The table lists the band gap, elastic constant C44, Young's modulus and elastic constant C12 of 13 crystals with the zinc-blende structure, calculated with PBEsol in the unnamed code.

| crystal | band gap (eV) | C44 (GPa) | Young's modulus (GPa) | C12 (GPa) |
|---|---|---|---|---|
| GaBi | 0.000 | 27.2 | 54 | 32.31 |
| AgBr | 0.886 | 6.3 | 11 | 35.25 |
| GaAs | 0.420 | 55.0 | 107 | 49.22 |
| CuBr | 0.429 | 18.9 | 35 | 50.12 |
| InP | 0.569 | 43.1 | 83 | 52.80 |
| HgS | 0.000 | 24.3 | 43 | 54.90 |
| GaP | 1.458 | 67.3 | 132 | 60.09 |
| CuSe | 0.000 | 17.0 | 31 | 78.14 |
| SnC | 0.777 | 117.8 | 216 | 97.48 |
| ZnO | 0.600 | 64.0 | 109 | 132.16 |
| ScN | 2.359 | 70.3 | 121 | 134.52 |
| HfC | 0.186 | 54.5 | 64 | 160.31 |
| TaC | 0.000 | 87.6 | 225 | 187.43 |

Crystals with a higher Young's modulus tend to have a higher elastic constant C44. InP and HfC depart from this tendency. InP has the higher Young's modulus (83 GPa against 64 GPa), yet its elastic constant C44 (43.1 GPa) is lower than that of HfC (54.5 GPa). The 3 crystals that contain carbon have a mean Young's modulus of 168 GPa, the others one of 73 GPa. Among the entries, the highest Young's modulus belongs to TaC, at 225 GPa, and the lowest to AgBr, at 11 GPa.